## Films that contain tellurium: surface energy and work function

The unnamed code was used to calculate surface energy and work function at the PBEsol level for 13 films that contain tellurium, and the table reports the values obtained.

| crystal | crystal structure | film | surface energy (J/m²) | work function (eV) |
|---|---|---|---|---|
| HfGeTe(100) | P4/nmm | 9.6 Å | 1.347 | 4.40 |
| Ta2NbTe6(010) | C2/m | 5.4 Å | 0.676 | 5.12 |
| ThBaTe4(110) | C2/m | 17.1 Å | 0.674 | 4.47 |
| Sc5GeTe4(110) | I4/m | 12.9 Å | 0.599 | 3.36 |
| La4InTe3(100) | I4/mmm | 9.6 Å | 0.562 | 3.18 |
| Y5AuTe4(001) | I4/m | 6.1 Å | 0.543 | 3.40 |
| Te11Se(001) | C2 | 17.7 Å | 0.500 | 4.79 |
| Pb3Te2S(100) | I4/mmm | 6.7 Å | 0.443 | 4.36 |
| In4Te3(10-11) | R-3m | 3.7 Å | 0.442 | 4.43 |
| Cu2SnTe3(100) | Imm2 | 6.5 Å | 0.403 | 4.73 |
| Cu2SiTe3(100) | Imm2 | 8.4 Å | 0.333 | 4.82 |
| InPb4Te5(100) | I4/mmm | 9.0 Å | 0.310 | 4.06 |
| PtSnTe4(100) | C2/m | 16.4 Å | 0.132 | 4.58 |

In this set of crystals, work function shows no clear dependence on surface energy. The largest value of work function is found for Ta2NbTe6(010), the smallest for La4InTe3(100). The two values are 5.12 eV and 3.18 eV.